The following table holds the elastic constant C12 and density of 16 crystals of space group P4/mmm. The values come from calculations in MACE 0.3.16 with MACE-MPA-0.

| crystal | C12 (GPa) | density (g/cm³) |
|---|---|---|
| TaIr2W | 172.2 | 20.020 |
| TaCoRu2 | 194.0 | 13.090 |
| TaNbCN | 351.3 | 11.242 |
| MnCoPd6 | 126.8 | 10.388 |
| Mn2Ni9Pt | 154.4 | 9.852 |
| Nb2FeRu | 181.1 | 9.271 |
| LuBi2ClO4 | 85.8 | 8.522 |
| MnCo3 | 160.6 | 8.360 |
| Al5CuWMo | 186.3 | 6.946 |
| ZrGeN2 | 95.8 | 6.495 |
| ZrTiN2 | 206.7 | 6.234 |
| Ba4Zr3SnO12 | 79.2 | 6.171 |
| KLaRu2Se6 | 55.0 | 5.975 |
| Al2Rh | 60.9 | 5.153 |
| NaSrGa6 | 21.7 | 5.091 |
| Li2BiSbS4 | 22.0 | 4.674 |

Ordering the crystals by density shows that the elastic constant C12 is generally higher where the density is higher. The tendency does not hold for MnCoPd6 compared with ZrTiN2. Although the density of MnCoPd6 is higher, at 10.388 g/cm³ against 6.234 g/cm³, its elastic constant C12 of 126.8 GPa is lower than the 206.7 GPa of ZrTiN2.

Likewise, Mn2Ni9Pt has a higher density than Al5CuWMo (9.852 g/cm³ against 6.946 g/cm³) and still shows a lower elastic constant C12 (154.4 GPa against 186.3 GPa). Of all entries, TaNbCN has the highest elastic constant C12 (351.3 GPa) and NaSrGa6 the lowest elastic constant C12 (21.7 GPa).